Table of Fermi velocities for crystals that contain tin

For 10 crystals that contain tin, the Fermi velocities given below were calculated with PBE using FLEUR. The mean atomic mass follows directly from the composition and is not a result of the calculations.

\begin{tabular}{lrr}
\hline
crystal & mean atomic mass (u) & mean Fermi velocity (×10⁵ m/s) \\
\hline
CuAgAuSn (F-43m) & 121.77 & 10.406 \\
AuSnTeSe (R3m) & 130.56 & 7.742 \\
YSn3 (Cu3Au type) & 111.26 & 7.286 \\
ZnSnTe2 (R-3m) & 109.82 & 6.984 \\
GaIr2Sn (P-6m2) & 143.22 & 5.234 \\
Sn3C (P3m1) & 92.04 & 5.087 \\
Ni2PdSn (F-43m) & 85.63 & 4.992 \\
Mo2GeSn (P3m1) & 95.81 & 3.489 \\
EuSnSbN (P3m1) & 101.61 & 3.420 \\
CoRu2Sn (Heusler) & 94.95 & 2.062 \\
\hline
\end{tabular}

The mean atomic mass broadly follows the Fermi velocity: crystals whose Fermi velocity is higher mostly have a higher mean atomic mass. Although the Fermi velocity of Sn3C is higher than that of EuSnSbN (5.087 ×10⁵ m/s against 3.420 ×10⁵ m/s), its mean atomic mass is lower (92.04 u against 101.61 u). Among these crystals the Fermi velocity is highest for CuAgAuSn (10.406 ×10⁵ m/s) and lowest for CoRu2Sn (2.062 ×10⁵ m/s).